What follows is a table of 9 gallium vacancies. For each, the maximum gap near the Fermi level and defect formation energy come from calculations with PBEsol, carried out in VASP 6.6.1.

```
crystal     crystal structure                                      defect  max. gap near the Fermi level (eV)  defect formation energy (eV)
Ga7InAs8                   Cm  Ga vacancy (site 6 of 7), cell of 31 atoms                               0.227                           3.0
GaInAsP                  Pmm2  Ga vacancy (site 2 of 3), cell of 23 atoms                               0.279                           3.8
Ga2CdSnO6               P-3m1                Ga vacancy, cell of 29 atoms                               0.433                           7.1
Al3GaSbAs3                R3m                Ga vacancy, cell of 31 atoms                               0.461                           2.9
GaAlAs2                   R3m                Ga vacancy, cell of 27 atoms                               0.788                           3.6
NbGaO4                 Pmc2_1                Ga vacancy, cell of 23 atoms                               0.872                           5.5
Al4Ga3P7                  R3m  Ga vacancy (site 2 of 3), cell of 41 atoms                               0.896                           4.5
Ga5InN6                  P3m1  Ga vacancy (site 2 of 5), cell of 35 atoms                               1.123                           7.6
ScAlGa2O6                  R3  Ga vacancy (site 2 of 2), cell of 39 atoms                               3.782                           8.7
```

As a rule of thumb, the maximum gap near the Fermi level follows the defect formation energy here. A crystal whose defect formation energy is higher mostly has a maximum gap near the Fermi level that is larger. One exception is the Ga vacancy in GaInAsP. Its defect formation energy of 3.8 eV is higher than the 2.9 eV of the Ga vacancy in Al3GaSbAs3, but its maximum gap near the Fermi level, at 0.279 eV, is smaller than that of the Ga vacancy in Al3GaSbAs3, at 0.461 eV. All defects are treated as neutral, with energies given for atoms exchanged with the pure elements.